The table lists the ionisation energy, electron affinity and minimum direct gap of 8 films that contain phosphorus, calculated at the HSE06+D3(BJ) level with VASP. All calculations were performed on structures previously relaxed at the PBEsol level.

| crystal | crystal structure | film | ionisation energy (eV) | electron affinity (eV) | minimum direct gap (eV) |
|---|---|---|---|---|---|
| Al2PN(11-20) | P3m1 | 3.5 Å | 6.377 | 2.8 | 3.69 |
| Al5As4P(100) | Imm2 | 4.0 Å | 6.203 | 3.5 | 2.73 |
| AlGaPN(11-20) | P3m1 | 5.2 Å | 5.938 | 4.0 | 2.23 |
| AlB3As2P2(010) | Cm | 6.8 Å | 5.602 | 4.6 | 1.40 |
| BP(10-10) | wurtzite | 8.3 Å | 5.577 | 4.1 | 2.58 |
| AlTlAsP(11-20) | P3m1 | 8.2 Å | 5.484 | 3.9 | 1.67 |
| GaInSbP(11-20) | R3m | 8.5 Å | 5.240 | 3.7 | 1.77 |
| In3Sb2P(010) | Imm2 | 6.7 Å | 5.165 | 4.3 | 1.35 |

The minimum direct gap generally runs counter to the electron affinity, being smaller in crystals whose electron affinity is larger. One departure from the trend concerns BP(10-10) and AlTlAsP(11-20): the electron affinity of BP(10-10) is larger (4.1 eV versus 3.9 eV), yet its minimum direct gap (2.58 eV) is larger than that of AlTlAsP(11-20) (1.67 eV).